This table gives calculated defect formation energy and maximum shift of a host atom for 10 copper interstitials. The method is PBEsol, and the program is GPAW 26.7.0.

```
crystal  crystal structure                             defect  defect formation energy (eV)  max. shift of a host atom (Å)
FeSbSe3                 R3  Cu interstitial, cell of 31 atoms                           0.5                          0.307
AlCuTe2                R3m  Cu interstitial, cell of 29 atoms                           0.7                          2.278
Mg2Ge         antifluorite  Cu interstitial, cell of 25 atoms                           0.8                          0.022
Si                 diamond  Cu interstitial, cell of 33 atoms                           1.3                          0.071
GaB2As3               P3m1  Cu interstitial, cell of 25 atoms                           2.5                          0.349
InAlN2                P3m1  Cu interstitial, cell of 37 atoms                           3.6                          0.154
Ge7C                 P-43m  Cu interstitial, cell of 33 atoms                           0.8                          0.214
Cs2HF                 R-3m  Cu interstitial, cell of 29 atoms                           1.9                          0.898
Ge                 diamond  Cu interstitial, cell of 33 atoms                           1.7                          0.060
Ga2TeS2             I4_1md  Cu interstitial, cell of 31 atoms                           1.3                          0.120
```

Of all entries, the Cu interstitial in InAlN2 shows the highest defect formation energy and the Cu interstitial in FeSbSe3 the lowest defect formation energy. For these crystals, the maximum shift of a host atom and the defect formation energy appear unrelated. Neutral defects only. The reference for exchanged atoms is the pure elements.